# Mean nearest-neighbour distance, shear modulus, maximum zone-centre phonon frequency without LO shift and Debye temperature for a set of crystals of three elements

The table below lists the mean nearest-neighbour distance, shear modulus, maximum zone-centre phonon frequency without LO shift and Debye temperature of 14 crystals of three elements, all calculated with PET-OMAD-S in UPET.

```
crystal                mean nearest-neighbour distance (Å)  shear modulus (GPa)  max. phonon at Γ, no LO shift (cm⁻¹)  elastic Debye temperature (K)
NaSrAs (half-Heusler)                                 3.09                 16.1                                 156.8                            232
Na6ZnGe2 (C2/m)                                       2.82                  9.0                                 263.9                            212
Ag6RhIr (P-6m2)                                       2.80                 50.4                                 209.5                            269
Ge2SeS (R-3m)                                         2.70                 35.0                                 186.8                            314
Ga2InSb3 (P3m1)                                       2.67                 22.9                                 207.0                            214
K2Bi4S7 (C2/c)                                        2.65                  8.1                                 310.8                            138
HfTaSi (Ima2)                                         2.64                 94.2                                 376.5                            351
ZrTiGe2 (P-6m2)                                       2.62                 59.6                                 298.3                            383
TaAl2W5 (P-4m2)                                       2.56                117.6                                 335.3                            367
Al2AsP (P3m1)                                         2.40                 37.8                                 409.4                            418
Al5AsP4 (Imm2)                                        2.38                 41.0                                 439.4                            474
Sc4AlN5 (I4/mmm)                                      2.14                166.1                                 768.8                            924
Ni2NF (P-4m2)                                         1.87                 45.7                                 828.2                            420
TiSi5N8 (F-43m)                                       1.85                153.3                                 984.1                            986
```

In terms of mean nearest-neighbour distance, the table spans from TiSi5N8, at 1.85 Å, up to NaSrAs, at 3.09 Å. In most cases, a crystal with a larger mean nearest-neighbour distance than another has a lower maximum zone-centre phonon frequency without LO shift. An example of an exception is provided by Na6ZnGe2 and Ge2SeS. The mean nearest-neighbour distance is larger for Na6ZnGe2 (2.82 Å) than for Ge2SeS (2.70 Å), but the maximum zone-centre phonon frequency without LO shift is higher for Na6ZnGe2, at 263.9 cm⁻¹ against 186.8 cm⁻¹.